For 9 crystals that contain silicon, the band gaps were calculated with rSCAN, using GPAW 26.7.0, and are collected in the following table. The calculations were done on structures that had previously been relaxed with PBE. The mean atomic mass is listed for reference. It follows from the formula and is not a result of the calculations. Calculations of this kind do not show whether all of these crystals can be made, and some of them exist only on paper.

```
crystal,mean atomic mass (u),band gap (eV)
ZrHfSi2Ge2 (C2),78.52,0.00
Ni2Pt2SiGe3 (Pm),94.19,0.00
WMoSi4 (Cmme),65.36,0.00
Si6GeSn (P-42m),44.98,0.33
ZnSiN2 (R3m),30.37,1.00
TiSi2C3 (P6_3mc),23.34,1.37
SiGeSn2O8 (I-4),38.84,1.93
Si2SnO6 (C2),30.10,3.85
Si5GeN8 (Cc),23.22,4.67
```

A tendency can be seen for the mean atomic mass to be lower where the band gap is larger. An exception is seen with SiGeSn2O8 and ZnSiN2: SiGeSn2O8 has the larger band gap (1.93 eV against 1.00 eV), yet its mean atomic mass (38.84 u) is higher than that of ZnSiN2 (30.37 u).